**Crystals that contain selenium compared by maximum zone-centre phonon frequency without LO shift and Fermi velocity**

Calculations with rev-vdW-DF2 in CP2K provide the maximum zone-centre phonon frequency without LO shift and Fermi velocity of the 8 crystals that contain selenium shown in the table below. The mean atomic mass given in the table is not a result of the calculations but follows directly from the formula.

```
crystal  structure  max. phonon at Γ, no LO shift (cm⁻¹)  mean Fermi velocity (×10⁵ m/s)  mean atomic mass (u)
SiH2Se      P4/mmm                                1359.3                            6.78                  27.3
ZnSe     rock salt                                  28.0                            4.84                  72.2
GeSe2    CdI2 type                                 257.2                            3.21                  76.9
NbSe2    CdI2 type                                 299.6                            4.68                  83.6
NbSe2         R-3m                                 301.8                            4.41                  83.6
ZrTaSe2      P-6m2                                 284.7                            2.56                 107.5
LaSe     rock salt                                 181.8                            8.05                 108.9
TaPbSe2      P-6m2                                 270.9                            5.25                 136.5
```

In these data, knowledge of the maximum zone-centre phonon frequency without LO shift gives little indication of the mean atomic mass. Of the crystals listed, SiH2Se has the highest maximum zone-centre phonon frequency without LO shift, at 1359.3 cm⁻¹, and ZnSe the lowest maximum zone-centre phonon frequency without LO shift, at 28.0 cm⁻¹.